Listed are 6 crystals of space group C2/m that contain nitrogen and their band gaps. The calculations used revTPSS and were carried out in VASP. Before these calculations, the structures had been relaxed with PBE. The mean atomic mass is not a calculated result. It follows from the chemical formula.

| crystal | band gap (eV) | mean atomic mass (u) |
|---|---|---|
| Hf2CN | 0.0 | 95.7 |
| ZrTi5N6 | 0.0 | 34.6 |
| TiNbVN3 | 0.0 | 39.0 |
| Sc10GaInN12 | 0.4 | 33.4 |
| Sc3InN4 | 1.0 | 38.2 |
| Al3InN4 | 3.1 | 31.5 |

The mean atomic mass mostly runs against the band gap. A larger band gap usually comes with a lower mean atomic mass. Sc3InN4 and ZrTi5N6 go against this. Although Sc3InN4 has the larger band gap of the two (1.0 eV and 0.0 eV), its mean atomic mass of 38.2 u is higher than the 34.6 u of ZrTi5N6.